**Calculated values of gap between filled and empty levels and substitution energy for rubidium-doped crystals**

Calculations with r2SCAN in GPAW 26.7.0 supply the gap between filled and empty levels and substitution energy of 10 rubidium-doped crystals, and the table collects the results.

| crystal | crystal structure | defect | gap between filled and empty levels (eV) | substitution energy (eV) |
|---|---|---|---|---|
| CrAgSe2 | R3m | Rb-doped, cell of 28 atoms | 0.53 | −1.22 |
| K2SiF6 | Fm-3m | Rb-doped, cell of 36 atoms | 8.54 | 0.01 |
| CsF | rock salt | Rb-doped, cell of 32 atoms | 6.12 | 0.05 |
| K4ZnAsP | R3m | Rb-doped, cell of 28 atoms | 1.20 | 0.08 |
| KHF2 | I4/mcm | Rb-doped, cell of 32 atoms | 7.97 | 0.09 |
| K3NaCr2O8 | P-3m1 | Rb-doped, cell of 28 atoms | 3.16 | 0.10 |
| KH | rock salt | Rb-doped, cell of 32 atoms | 3.80 | 0.11 |
| K2ZrO3 | Pnma | Rb-doped, cell of 24 atoms | 4.34 | 0.11 |
| KMgF3 | cubic perovskite | Rb-doped, cell of 35 atoms | 8.29 | 0.17 |
| BaSi2 | P4_332 | Rb-doped, cell of 24 atoms | 0.00 | 1.44 |

Of all the crystals in the table, Rb-doped BaSi2 has the highest substitution energy, at 1.44 eV, whereas Rb-doped CrAgSe2 has the lowest substitution energy, at −1.22 eV. Knowing the gap between filled and empty levels of a crystal in this table tells us little about its substitution energy, since the two are not related in any evident way. Throughout, the defects carry no charge, and their energies assume that atoms are exchanged with the pure elements.